## Calculated formation energy and lattice parameter c of crystals of space group I4/mcm that contain tellurium

We consider 8 crystals of space group I4/mcm that contain tellurium. Their formation energy and lattice parameter c were calculated at the MACE-MPA-0 level with MACE and are listed in the table.

| crystal | formation energy (eV/atom) | c (Å) |
|---|---|---|
| NaScTe2 | −1.033 | 7.3810 |
| NaAlTe2 | −0.706 | 6.9044 |
| InTlTe2 | −0.403 | 7.3518 |
| GaTlTe2 | −0.403 | 6.9871 |
| AlGaTe2 | −0.359 | 6.7057 |
| InTe | −0.318 | 7.3031 |
| CdPbTe2 | −0.302 | 7.5685 |
| GaTe | −0.282 | 6.8079 |

For these crystals, knowing the formation energy says little about the lattice parameter c. The values of the lattice parameter c span a range between AlGaTe2, at 6.7057 Å, and CdPbTe2, at 7.5685 Å. Taking only the 3 crystals that contain gallium, the mean lattice parameter c comes to 6.8336 Å. Over all other entries it is 7.3018 Å.